The elastic constant C44, maximum zone-centre phonon frequency without LO shift, density and shear modulus of 10 crystals of space group R-3m that contain nitrogen were computed at the PBE level with the unnamed plane-wave code. The table below gives the results. Not all of these crystals are necessarily obtainable in practice, and some are purely hypothetical. Calculations of this kind did not settle that question.

| crystal | C44 (GPa) | max. phonon at Γ, no LO shift (cm⁻¹) | density (g/cm³) | shear modulus (GPa) |
|---|---|---|---|---|
| ZrMoN2 | 191.7 | 527.0 | 8.059 | 117 |
| TiTaN2 | 207.7 | 536.3 | 10.452 | 162 |
| Y2ScInN4 | 83.5 | 567.5 | 6.060 | 99 |
| Ti6NbN7 | 204.3 | 581.6 | 5.814 | 180 |
| Y2ScGaN4 | 73.2 | 588.5 | 5.716 | 71 |
| Sc2CN | 114.8 | 604.5 | 3.959 | 93 |
| YSc4N5 | 139.2 | 610.9 | 4.641 | 143 |
| Sc4InN5 | 109.1 | 624.8 | 5.137 | 129 |
| Y2ScAlN4 | 108.3 | 626.9 | 5.139 | 103 |
| Zr3Ge3N8 | 82.9 | 741.0 | 5.865 | 99 |

Across the table, the shear modulus ranged from 71 GPa for Y2ScGaN4 to 180 GPa for Ti6NbN7. Where the elastic constant C44 was higher, the shear modulus was usually higher too.

Against this, Sc2CN had a higher elastic constant C44 than Y2ScAlN4 (114.8 GPa and 108.3 GPa), while its shear modulus was lower (93 GPa and 103 GPa). The mean shear modulus was 106 GPa for the 6 crystals that contain scandium and 140 GPa for all other entries. Down one group of the periodic table, the shear modulus changed without a steady trend: Y2ScAlN4 103 GPa, Y2ScGaN4 71 GPa, Y2ScInN4 99 GPa.